## Transverse speed of sound and lattice parameter a of crystals with the half-Heusler structure, calculated values

For this sheet I ran PBEsol calculations in VASP on 9 crystals with the half-Heusler structure. The table gives the resulting transverse speed of sound and lattice parameter a.

```
crystal,transverse speed of sound (km/s),a (Å)
LiInC,3.72,5.3542
NbNiSi,3.38,5.6260
VNiSb,2.59,5.8164
VNiP,2.54,5.3797
VNiAs,2.41,5.5412
YAuSn,2.20,6.6366
YPtBi,2.02,6.6486
LaPtBi,1.82,6.8629
AlCuIr,0.91,5.6346
```

Among these crystals, the transverse speed of sound of LiInC is highest, at 3.72 km/s, while that of AlCuIr is lowest, at 0.91 km/s. In most cases, the crystal with the higher transverse speed of sound has the smaller lattice parameter a. I note an exception in NbNiSi and VNiP: NbNiSi has the higher transverse speed of sound (3.38 km/s, against 2.54 km/s for VNiP), while its lattice parameter a of 5.6260 Å is larger than the 5.3797 Å of VNiP. Down the group, the transverse speed of sound goes up at some steps and down at others: VNiP 2.54 km/s, VNiAs 2.41 km/s, VNiSb 2.59 km/s.